For 8 point defects in crystals that contain oxygen we tabulate the change in volume per atom, distance to the site's neighbours and maximum gap near the Fermi level. These are computed results, obtained with PBEsol using VASP.

\begin{tabular}{lrrrrr}
\hline
crystal & crystal structure & defect & change in volume (\%) & mean distance to neighbours (Å) & max. gap near the Fermi level (eV) \\
\hline
Ag2CO3 & P2\_1/m & Pb-doped, cell of 36 atoms & 2.6 & 2.4242 & 0.658 \\
RbSn2P3O12 & R-3 & Bi-doped, cell of 36 atoms & 2.5 & 2.2403 & 2.480 \\
Mg2ZnO3 & I4/mmm & 10\% Li, +1.6\% biaxial strain in the (001) plane & -0.7 & 2.1840 & 2.714 \\
AlAgO2 & P6\_3/mmc & Pb-doped, cell of 32 atoms & 6.6 & 2.1642 & 0.519 \\
LaYTa2O8 & P2 & Zr-doped, cell of 24 atoms & 0.7 & 2.1214 & 3.942 \\
MgO2 & R-3m & Li-doped, cell of 24 atoms & -0.7 & 2.1015 & 2.585 \\
Mg3Zn5O8 & Pm & N-doped, cell of 32 atoms & -0.1 & 1.9441 & 1.132 \\
Ba2SrTi3O9 & P4mm & Ni-doped, cell of 30 atoms & -2.4 & 1.9237 & 0.608 \\
\hline
\end{tabular}

The largest distance to the site's neighbours in the table belongs to Pb-doped Ag2CO3, at 2.4242 Å, and the smallest to Ni-doped Ba2SrTi3O9, at 1.9237 Å. The change in volume per atom and the distance to the site's neighbours tend to rise together: a larger change in volume per atom mostly goes with a larger distance to the site's neighbours. The trend does not hold for Pb-doped AlAgO2 and Bi-doped RbSn2P3O12. Although the change in volume per atom of Pb-doped AlAgO2 is larger (6.6 % against 2.5 %), its distance to the site's neighbours of 2.1642 Å is smaller than the 2.2403 Å of Bi-doped RbSn2P3O12.